**Net spin moment per atom, degree of spin polarisation near the Fermi level and density of states near the Fermi level of crystals of space group R-3m**

The values below are calculated, not measured. They give the net spin moment per atom, degree of spin polarisation near the Fermi level and density of states near the Fermi level of 6 crystals of space group R-3m, from revTPSS runs in VASP 6.6.1. The crystal structures were relaxed beforehand with PBE. Unlike the other columns, the mean atomic mass follows directly from the formula.

```
crystal  net moment per atom (μB)  mean atomic mass (u)  degree of spin polarisation (%)  DOS within 0.2 eV of the Fermi level (states/eV per atom)
FePt                          1.6                   125                               57                                                       0.83
FeNi                          1.7                    57                               66                                                       0.92
FePd                          1.6                    81                               69                                                       0.93
FeCo                          2.2                    57                               68                                                       0.97
CoPd                          1.1                    83                               74                                                       1.12
Co3AgW2                       0.9                   109                               21                                                       1.21
```

Crystals with a higher mean atomic mass mostly have a smaller net spin moment per atom. There are exceptions. Among the departures from this tendency is FePt. Its mean atomic mass of 125 u exceeds the 83 u of CoPd, whereas its net spin moment per atom (1.6 μB) is larger than the 1.1 μB found for CoPd. The net spin moment per atom ranges from 0.9 μB for Co3AgW2 to 2.2 μB for FeCo.